# Calculated band gap, formation energy, effective hole mass and density of crystals that contain hafnium

Using ABINIT at the PBE level, we have calculated the band gap, formation energy, effective hole mass and density of 6 crystals that contain hafnium. The results are collected in the table below.

```
crystal             band gap (eV)  formation energy (eV/atom)  hole mass (mₑ)  density (g/cm³)
ZrHf2SnO8 (I-42m)           3.593                      −2.920           1.611              8.3
Zr2HfTiO8 (I-42m)           3.453                      −3.290           1.696              6.6
ZrHfTi2O8 (I-4)             3.216                      −3.212           1.814              6.3
HfTiSiGeO8 (I-4m2)          2.745                      −2.634           2.274              5.8
HfGeO4 (Cmmm)               1.534                      −2.447           1.768              7.7
Zr2HfTiS8 (I-42m)           0.725                      −1.271           0.568              4.5
```

On the whole, the data show a positive tendency, with a larger band gap mostly found alongside a higher density. One exception is HfGeO4 relative to ZrHfTi2O8. The density is 7.7 g/cm³ for HfGeO4 and 6.3 g/cm³ for ZrHfTi2O8, but the band gap of HfGeO4, 1.534 eV, is smaller than the 3.216 eV of ZrHfTi2O8.

Band gaps calculated with PBE are generally smaller than the measured values. Volumes obtained with PBE tend to exceed experimental values slightly, so the corresponding densities are somewhat underestimated.